We calculated mean nearest-neighbour distance and band gap for 7 films that contain tellurium with PBE+D4, using CP2K. The table gives the results.

```
crystal            crystal structure                     film  mean nearest-neighbour distance (Å)  band gap (eV)
Li2In2TeS3(11-20)                  –   8 Å, Te at the surface                                 2.49          1.756
Bi2TeO2(101)                  I4/mmm                    3.8 Å                                 2.35          0.967
Zn3TeO2(10-10)                     –   8 Å, Te at the surface                                 2.08          0.000
TeSe(001)                     P4/mmm                    9.4 Å                                 2.81          0.000
Cd3TeSe2(110)                      –  13 Å, Te at the surface                                 2.66          0.925
ZnCdTe2(11-20)                  P3m1                    6.8 Å                                 2.67          2.040
TeS(010)                           –    9 Å, S at the surface                                 2.53          0.000
```

The band gap varies without clear regard to the mean nearest-neighbour distance. With almost equal mean nearest-neighbour distance, 2.66 Å for Cd3TeSe2(110) and 2.67 Å for ZnCdTe2(11-20), the two differ clearly in band gap: 0.925 eV against 2.040 eV. Of the crystals listed, TeSe(001) has the largest mean nearest-neighbour distance (2.81 Å) and Zn3TeO2(10-10) the smallest mean nearest-neighbour distance (2.08 Å).